With PBE+D3(BJ) in VASP, we calculate the density, mean nearest-neighbour distance and formation energy of 8 crystals of space group Pmm2 and list them below. The mean atomic mass does not come from the calculations. It follows from the formula.

```
crystal    density (g/cm³)  mean nearest-neighbour distance (Å)  formation energy (eV/atom)  mean atomic mass (u)
Zr3TiSe8               5.3                                 2.56                       −1.13                  79.4
V2WMoS8                5.2                                 2.35                       −0.97                  53.2
ZrTaW2Se8              8.3                                 2.57                       −0.72                 106.0
YAl3B4N8               3.2                                 1.60                       −0.60                  20.3
W2TeSe3                9.6                                 2.57                       −0.42                 122.0
Al2GaInN4              4.8                                 1.86                       −0.40                  36.8
AlAuSeS                6.7                                 2.51                       −0.30                  83.7
Cu3AsP                 6.3                                 2.30                        0.13                  59.3
```

The mean atomic mass and the mean nearest-neighbour distance mostly go up together in this table. The tendency fails for AlAuSeS against Zr3TiSe8: the mean atomic mass of AlAuSeS is higher (83.7 u versus 79.4 u), and still its mean nearest-neighbour distance is smaller (2.51 Å versus 2.56 Å).